### Calculated density, volume per atom and band gap for crystals of space group Pnma that contain gallium

Each row is one of 14 crystals of space group Pnma that contain gallium. The columns give density, volume per atom and band gap. Every value was calculated with r2SCAN, using VASP 6.6.1.

| crystal | density (g/cm³) | volume per atom (Å³) | band gap (eV) |
|---|---|---|---|
| GaIr | 14.66 | 14.84 | 0.00 |
| GaAu | 12.48 | 17.74 | 0.00 |
| ThGa | 9.75 | 25.71 | 0.00 |
| GaRu | 9.65 | 14.70 | 0.00 |
| LuGaO3 | 9.04 | 10.75 | 4.63 |
| CaGaPt | 8.50 | 19.85 | 0.00 |
| GaInO3 | 7.30 | 10.58 | 2.45 |
| GaCd | 7.18 | 21.06 | 0.00 |
| GaPbBO4 | 6.79 | 12.29 | 3.64 |
| AlGaO3 | 5.18 | 9.27 | 3.55 |
| Ga2Se3 | 4.83 | 25.89 | 1.60 |
| SrGaBO4 | 4.72 | 11.66 | 4.29 |
| AlGa | 4.51 | 17.79 | 0.00 |
| GaPO4 | 4.32 | 10.55 | 4.62 |

The volume per atom and the band gap tend to move in opposite directions. Crystals with a larger volume per atom mostly have a smaller band gap. Compare Ga2Se3 with GaIr. The volume per atom of Ga2Se3 is larger, at 25.89 Å³ against 14.84 Å³. The band gap of Ga2Se3 is larger, at 1.60 eV against 0.00 eV. This breaks the trend.